Calculated density and transverse speed of sound for 17 crystals of four elements are given in the table. The calculations used PET-OMAD-S as implemented in UPET.

| crystal | structure | density (g/cm³) | transverse speed of sound (km/s) |
|---|---|---|---|
| ZnCdHgTe3 | Cm | 6.56 | 1.5 |
| Cd2SnPb2Se5 | R3m | 7.52 | 1.7 |
| ZnInSbTe | R3m | 5.66 | 2.0 |
| In6Sb3AsP2 | Pmm2 | 5.45 | 2.0 |
| LuBi2IO4 | P4/mmm | 9.12 | 2.1 |
| La6AlInN2 | Fm-3m | 6.35 | 2.2 |
| Al2GaInSb4 | P-42m | 4.98 | 2.3 |
| In3BAs2P2 | R3m | 5.09 | 2.3 |
| SrZnAsF | P4/nmm | 5.50 | 2.4 |
| Ca4In4SbAs3 | R3m | 4.85 | 2.5 |
| Mg4Te2SeS | I4/mmm | 4.29 | 2.8 |
| Al2Ga3InN6 | P-4m2 | 5.47 | 4.0 |
| YSc2In2N5 | Amm2 | 6.40 | 4.2 |
| TaMo2CN2 | P-6m2 | 11.18 | 4.2 |
| Y2Sc3InN6 | Cm | 5.68 | 4.5 |
| Ti2NbCN2 | Imm2 | 6.37 | 5.0 |
| Sc6AlGa3N10 | Amm2 | 5.12 | 5.5 |

The transverse speed of sound does not follow the density in any recognisable pattern here. The highest transverse speed of sound in the table belongs to Sc6AlGa3N10 (5.5 km/s), and the lowest to ZnCdHgTe3 (1.5 km/s). ZnInSbTe and Y2Sc3InN6 have nearly the same density (5.66 g/cm³ and 5.68 g/cm³), but clearly different transverse speeds of sound (2.0 km/s and 4.5 km/s). Averaged over the 3 crystals that contain scandium, the transverse speed of sound is 4.7 km/s. For the rest of the table the mean is 2.6 km/s.